This table collects the calculated maximum atomic spin moment, degree of spin polarisation near the Fermi level and density of states near the Fermi level of 9 crystals of space group I4/mmm. All values come from r2SCAN calculations carried out in VASP. All crystal structures were relaxed beforehand with PBEsol.

```
crystal,max. spin moment of an atom (μB),degree of spin polarisation (%),DOS within 0.2 eV of the Fermi level (states/eV per atom)
Ni2Cu2Ir,0.644,49,1.17
AlNi7,0.680,60,1.00
Co2Ni,1.880,71,0.82
Nb2Cr2C3,1.957,22,0.56
CoNi8,2.005,73,1.03
Ca2CoCl2O2,2.345,36,0.10
Fe4Co4N,2.845,39,0.48
Hf2Nb2CrN5,2.989,14,0.39
Sm2SbO2,4.959,89,1.15
```

On the whole, a higher degree of spin polarisation near the Fermi level goes with a higher density of states near the Fermi level. One departure from the tendency involves Co2Ni and Ni2Cu2Ir. Although Co2Ni has the higher degree of spin polarisation near the Fermi level of the two, at 71 % against 49 %, its density of states near the Fermi level of 0.82 states/eV per atom is lower than the 1.17 states/eV per atom of Ni2Cu2Ir. At 89 %, the degree of spin polarisation near the Fermi level of Sm2SbO2 is the highest in the table. The degree of spin polarisation near the Fermi level of Hf2Nb2CrN5, at 14 %, is the lowest.